## Computed density and volume per atom of selected crystals that contain silicon

Listed are 10 crystals that contain silicon with their density and volume per atom, as calculated by PW91 in VASP.

```
crystal           density (g/cm³)  volume per atom (Å³)
Si2Sn (P6/mmm)               4.70                  20.6
TaSi (CsCl type)            11.02                  15.8
Si2Sn (I4/mmm)               4.84                  20.0
SiGeSn2 (P-4m2)              4.82                  29.1
SiC (P3m1)                   3.17                  10.5
MgSiO3 (C2/c)                3.01                  11.1
NiPdSi2 (P2_1/m)             6.67                  13.8
YRe2SiC (Cmcm)              10.54                  15.8
VOs2Si (Heusler)            14.18                  13.5
WSiC2 (P6_3mc)               8.28                  11.8
```

For the crystals listed, the volume per atom shows no clear dependence on the density. Mean atomic mass divided by volume per atom gives the density. When u and Å³ are used, the value is converted to g/cm³ with a factor of 1.6605.